Calculated defect formation energy and gap between filled and empty levels of oxygen interstitials

Using PBE in VASP, we obtain the defect formation energy and gap between filled and empty levels of 13 oxygen interstitials. The table below lists the results.

| crystal | crystal structure | defect | defect formation energy (eV) | gap between filled and empty levels (eV) |
|---|---|---|---|---|
| SiGe4Sn3 | Cm | O interstitial, −0.5% biaxial strain in the (11-20) plane, cell of 33 atoms | -2.4 | 0.00 |
| Zr3PtS8 | R-3m | O interstitial, cell of 25 atoms | 2.4 | 0.00 |
| SiGe2Sn | P-4m2 | O interstitial, cell of 33 atoms | -2.4 | 0.02 |
| ZnCdO2 | Pmm2 | O interstitial, +1% biaxial strain in the (100) plane, cell of 33 atoms | 1.2 | 0.02 |
| SnO2 | P4_2/mnm | O interstitial, +3% biaxial strain in the (001) plane, cell of 25 atoms | 2.3 | 0.59 |
| CdS | I-4m2 | O interstitial, +2% biaxial strain in the (001) plane, cell of 33 atoms | 0.1 | 0.70 |
| GaAl3As4 | Pm | O interstitial, cell of 33 atoms | -1.6 | 1.11 |
| AlInO3 | R32 | O interstitial, cell of 41 atoms | 1.8 | 2.19 |
| BaO2 | I4/mmm | O interstitial, cell of 25 atoms | 3.8 | 2.72 |
| Li16Nb2N8O | R-3 | O interstitial, cell of 28 atoms | -0.5 | 2.88 |
| Al2S3 | P6_1 | O interstitial, cell of 31 atoms | -1.5 | 2.94 |
| La3YO6 | P3m1 | O interstitial, cell of 31 atoms | 0.4 | 3.72 |
| HfGeO4 | I4_1/a | O interstitial, cell of 25 atoms | 2.4 | 3.97 |

Of the crystals in the table, 3 contain tin. Their mean gap between filled and empty levels is 0.20 eV, that of the others 2.02 eV. Comparing the defect formation energy with the gap between filled and empty levels, we see no consistent pattern in this table. The defects are neutral, and their energies refer to atoms exchanged with the pure elements.